The table lists 13 crystals of space group Pmmm that contain palladium with their volume per atom and lattice parameter b, calculated with EAM in LAMMPS 22 Jul 2025.

| crystal | volume per atom (Å³) | b (Å) |
|---|---|---|
| Co2Ni4PdPt | 11.8 | 3.6215 |
| FeCoPdPt | 13.0 | 3.7813 |
| FePdPt2 | 13.8 | 3.8035 |
| CoNi4PdPt2 | 12.2 | 3.6897 |
| Fe3Ni7PdPt | 11.7 | 3.6708 |
| FeCo2Pd | 12.3 | 3.5929 |
| Fe2Co3Pd3 | 12.8 | 3.7445 |
| AuPd3Pt | 15.1 | 3.9106 |
| FePd2Pt3 | 14.2 | 3.8428 |
| NiPdPt2 | 13.8 | 3.7529 |
| Ni2PdPt | 12.8 | 3.5716 |
| FeCoNi2Pd2Pt2 | 12.9 | 3.7957 |
| Ta2Ni5Pd5 | 13.8 | 3.9064 |

A tendency is seen for the lattice parameter b to be larger in crystals whose volume per atom is larger. Against the tendency, the lattice parameter b of Ni2PdPt is smaller than that of Fe3Ni7PdPt (3.5716 Å against 3.6708 Å), although Ni2PdPt has the larger volume per atom (12.8 Å³ against 11.7 Å³). An exception is also observed between NiPdPt2 and FeCoNi2Pd2Pt2. With volume per atom values of 13.8 Å³ and 12.9 Å³, the larger volume per atom belongs to NiPdPt2. However, the lattice parameter b of NiPdPt2 (3.7529 Å) is smaller than that of FeCoNi2Pd2Pt2 (3.7957 Å).